Below are 9 crystals of space group P3m1. For each, the table gives degree of spin polarisation near the Fermi level, formation energy and mean nearest-neighbour distance, calculated with PBE in VASP.

```
crystal	degree of spin polarisation (%)	formation energy (eV/atom)	mean nearest-neighbour distance (Å)
MgCuO2	38.4	-1.5260	1.973
Ta2Cr3CN4	29.4	-0.5314	2.094
ZrTiNbO6	99.2	-2.8439	2.110
VPbAsN	14.1	-0.1571	2.262
Mn2BeSeS2	44.8	-0.5401	2.289
MnFe2Ni	7.8	0.0556	2.428
FeNiPt	59.0	-0.0660	2.547
NiPd	73.4	0.0577	2.565
CoCu5Ag2	37.2	0.1602	2.581
```

- At the top of the range is CoCu5Ag2, with the highest formation energy: 0.1602 eV/atom. At the bottom is ZrTiNbO6, with −2.8439 eV/atom.
- There is a tendency here. Crystals with a larger mean nearest-neighbour distance mostly show a higher formation energy too.
- One exception is ZrTiNbO6 compared with MgCuO2. The mean nearest-neighbour distance of ZrTiNbO6 is larger (2.110 Å against 1.973 Å). Its formation energy, −2.8439 eV/atom, is still lower than the −1.5260 eV/atom of MgCuO2.
- Split the table in two. The 3 crystals that contain nickel average 0.0158 eV/atom in formation energy, the others −0.9064 eV/atom.
- By mean nearest-neighbour distance, Ta2Cr3CN4 and ZrTiNbO6 are almost equal (2.094 Å and 2.110 Å). By formation energy, they are not: −0.5314 eV/atom against −2.8439 eV/atom.